Notes on selenium-doped crystals: substitution energy, distance to the site's neighbours and change in volume per atom

We consider 15 selenium-doped crystals. Their substitution energy, distance to the site's neighbours and change in volume per atom were computed in SevenNet 0.13.0 at the SevenNet-l3i5 level and are listed below.

| crystal | crystal structure | defect | substitution energy (eV) | mean distance to neighbours (Å) | change in volume (%) |
|---|---|---|---|---|---|
| AlAs | rock salt | Se-doped, cell of 54 atoms | -0.9 | 2.69 | -0.034 |
| Al3In2SbAs4 | R3m | Se-doped, cell of 30 atoms | -0.2 | 2.62 | 0.144 |
| CsMn2P2 | I4/mmm | Se-doped, cell of 25 atoms | -0.2 | 2.40 | 0.296 |
| Al2AsP | R3m | Se-doped, cell of 28 atoms | -0.1 | 2.57 | 1.359 |
| CdS2 | Pa-3 | Se-doped, cell of 24 atoms | 0.0 | 2.25 | 1.067 |
| PtBiTe | P2_13 | Se-doped, cell of 24 atoms | 0.1 | 2.77 | -1.134 |
| MnS | R-3m | Se-doped, cell of 28 atoms | 0.4 | 2.67 | 1.544 |
| CuBS2 | I-42d | Se-doped, cell of 32 atoms | 0.5 | 2.08 | 1.216 |
| Cu2ZnSnS4 | I-42m | Se-doped, cell of 32 atoms | 2.8 | 2.63 | 1.657 |
| MgCN2 | R-3m | Se-doped, cell of 64 atoms | 2.9 | 1.72 | 3.280 |
| La3SnO3 | C2/m | Se-doped, cell of 28 atoms | 3.3 | 2.94 | 3.695 |
| InN | wurtzite | Se-doped, cell of 48 atoms | 3.3 | 2.04 | -0.291 |
| Ba2LaTaO6 | R-3 | Se-doped, cell of 30 atoms | 3.4 | 2.68 | 4.508 |
| TiAl2O5 | Cmcm | Se-doped, cell of 48 atoms | 5.5 | 2.41 | 5.313 |
| AlN | rock salt | Se-doped, cell of 32 atoms | 7.4 | 2.31 | 8.930 |

Crystals with a higher substitution energy tend to have a larger change in volume per atom as well. The rule is not strict. Not every pair follows this. Se-doped InN has a substitution energy of 3.3 eV, and Se-doped Al2AsP one of -0.1 eV. The change in volume per atom of Se-doped InN is smaller, however, at -0.291 % compared with 1.359 %. Consider the 3 crystals that contain nitrogen. Their mean substitution energy is 4.5 eV. The remaining crystals average 1.2 eV. Of all entries, Se-doped AlN has the highest substitution energy (7.4 eV). At the other end stands Se-doped AlAs, with -0.9 eV. Each defect is neutral. Its energy is stated for atoms exchanged with the pure elements.